# Minimum direct gap, ionisation energy and mean nearest-neighbour distance of films with (110) faces

The table below lists the minimum direct gap, ionisation energy and mean nearest-neighbour distance of 17 films with (110) faces. All values were calculated with PBE in VASP 6.6.1.

\begin{tabular}{lrrrrr}
\hline
crystal & crystal structure & film & minimum direct gap (eV) & ionisation energy (eV) & mean nearest-neighbour distance (Å) \\
\hline
Lu2Si2O7(110) & C2/m & 16.0 Å & 4.04 & 6.5 & 1.744 \\
Y2Si2SeO6(110) & – & 11 Å, Se at the surface & 4.13 & 6.4 & 1.787 \\
BP(110) & zinc blende & 6.4 Å & 1.54 & 5.8 & 1.916 \\
ZnO(110) & zinc blende & 6.5 Å & 1.35 & 6.0 & 1.929 \\
Li2O(110) & antifluorite & 8.2 Å & 3.37 & 4.8 & 1.956 \\
ScAl2GaN4(110) & P4mm & 10.7 Å & 0.99 & 4.1 & 2.024 \\
MgO(110) & rock salt & 9.0 Å & 2.01 & 4.7 & 2.046 \\
Mg3ZnO4(110) & P4/mmm & 4.3 Å & 2.67 & 4.9 & 2.119 \\
SiSe2(110) & I-42d & 6.3 Å & 1.84 & 6.1 & 2.206 \\
AlP(110) & zinc blende & 9.7 Å & 1.33 & 5.7 & 2.355 \\
Zn2TeSe(110) & – & 9 Å, Se at the surface & 1.32 & 5.4 & 2.512 \\
Cd3Se2S(110) & – & 13 Å, S at the surface & 1.08 & 5.7 & 2.593 \\
BaO(110) & rock salt & 9.9 Å & 1.35 & 2.6 & 2.646 \\
CdTe(110) & – & 12 Å, Te at the surface & 1.24 & 5.3 & 2.826 \\
PbSe(110) & rock salt & 8.7 Å & 1.22 & 4.7 & 2.883 \\
Na3Sb(110) & Fm-3m & 5.3 Å & 0.28 & 3.0 & 3.102 \\
SnPbTe2(110) & P4/mmm & 19.4 Å & 0.66 & 4.3 & 3.116 \\
\hline
\end{tabular}

For Y2Si2SeO6(110), the minimum direct gap is largest in the table, at 4.13 eV. For Na3Sb(110), it is smallest, at 0.28 eV. As a rule, crystals with a larger mean nearest-neighbour distance are seen to have a smaller minimum direct gap, although there are exceptions. The trend does not hold everywhere. Compared with ScAl2GaN4(110), BaO(110) has a larger mean nearest-neighbour distance (2.646 Å against 2.024 Å), but its minimum direct gap is larger (1.35 eV against 0.99 eV). If only the 3 crystals that contain silicon are considered, a mean minimum direct gap of 3.34 eV is obtained, compared with 1.46 eV for the remaining crystals. Clearly different values of minimum direct gap are obtained for ZnO(110) (1.35 eV) and Li2O(110) (3.37 eV), even though their mean nearest-neighbour distance is nearly the same (1.929 Å and 1.956 Å).